Calculations with rev-vdW-DF2 in Quantum ESPRESSO 7.5 gave the band gaps shown here. The set covers 7 crystals that contain lead. Mean atomic mass is a property of the formula, not an output of the calculations.

```
crystal    structure  mean atomic mass (u)  band gap (eV)
Pb2TeSe       P4/nmm                 155.2            0.4
Pb4SeS3       P4/mmm                 125.5            0.3
GePb4C3         Pmm2                 117.2            0.0
ZnPbSe2        P-6m2                 107.6            0.2
LaTaPb2O6       Pmm2                  83.0            1.8
InPb2PO6        Pmm2                  65.6            1.2
TiCuPbO4        I4mm                  54.7            0.0
```

The 3 crystals that contain oxygen have a mean band gap of 1.0 eV. The rest average 0.2 eV. No clear trend links the mean atomic mass to the band gap here.

Whether each crystal can be made is not known from these calculations. Some are paper structures only.